Point defects in crystals that contain titanium: density of states near the Fermi level and defect formation energy

For 11 point defects in crystals that contain titanium, we calculated density of states near the Fermi level and defect formation energy with r2SCAN in the unnamed code. The results are in the table.

| crystal | crystal structure | defect | DOS within 0.4 eV of the Fermi level (states/eV per atom) | defect formation energy (eV) |
|---|---|---|---|---|
| Ti5Ga4 | P6_3/mcm | Ti vacancy (11-fold site), cell of 35 atoms | 0.918 | 0.6 |
| TiB2 | P6/mmm | B vacancy, cell of 23 atoms | 0.248 | 3.7 |
| Ti8Si5Ge3 | P2/m | Ge vacancy (site 1 of 2), cell of 31 atoms | 0.586 | 1.8 |
| HfTi3CN3 | R3m | N vacancy (site 3 of 3), cell of 31 atoms | 0.359 | 3.1 |
| NaTiO2 | R3m | O vacancy (3-fold site), cell of 27 atoms | 0.455 | 6.2 |
| ZrHfTiN3 | P3m1 | Zr vacancy, cell of 23 atoms | 0.308 | 2.4 |
| HfTiMo2Si4 | C2/m | Ti-on-Mo antisite, cell of 32 atoms | 0.380 | -0.3 |
| ZrTi4N5 | I4/m | O interstitial, cell of 31 atoms | 0.377 | 1.1 |
| TiMo7N8 | P3m1 | Mo vacancy (site 1 of 3), cell of 31 atoms | 0.414 | 1.2 |
| Ti3Al8W | Amm2 | Al-on-Ti antisite (site 3 of 3), cell of 36 atoms | 0.471 | 1.6 |
| Ti2NiPtSi2 | Pmn2_1 | Si vacancy (next to 3 Ni, 1 Pt and 5 Ti), cell of 23 atoms | 0.602 | 3.8 |

The density of states near the Fermi level and the defect formation energy show no clear relation in this table. The defects are neutral. Their energies are for atoms exchanged with the pure elements.